# Densities of states near the Fermi level of crystals that contain tungsten

Calculated densities of states near the Fermi level for 9 crystals that contain tungsten follow. Method: TPSS, program: VASP. These calculations start from structures relaxed with PBEsol. Mean atomic mass is not a calculated result. It follows from the formula.

```
crystal   structure  mean atomic mass (u)  DOS within 0.2 eV of the Fermi level (states/eV per atom)
CrW            Cmmm                117.92                                                      0.643
TaWMo6           Pm                117.56                                                      0.541
NbWMo2         P2/m                117.16                                                      0.447
W7Mo           Pm-3                172.85                                                      0.320
TaWCN           R3m                 97.70                                                      0.313
NiWP2         P-3m1                 76.12                                                      0.237
AlWB           Cmcm                 73.88                                                      0.202
WMoAs2P2         Cm                 81.93                                                      0.181
WSi2         I4/mmm                 80.00                                                      0.080
```

Of all entries, CrW shows the highest density of states near the Fermi level (0.643 states/eV per atom) and WSi2 the lowest (0.080 states/eV per atom). The table shows a tendency for density of states near the Fermi level to follow mean atomic mass. Crystals with a higher mean atomic mass mostly have a higher density of states near the Fermi level. The tendency does not hold for W7Mo and TaWMo6. Despite a higher mean atomic mass (172.85 u against 117.56 u), W7Mo has a lower density of states near the Fermi level, 0.320 states/eV per atom against 0.541 states/eV per atom. WMoAs2P2 is also an exception: it has the higher mean atomic mass (81.93 u against 76.12 u for NiWP2), yet its density of states near the Fermi level is lower, at 0.181 states/eV per atom against 0.237 states/eV per atom.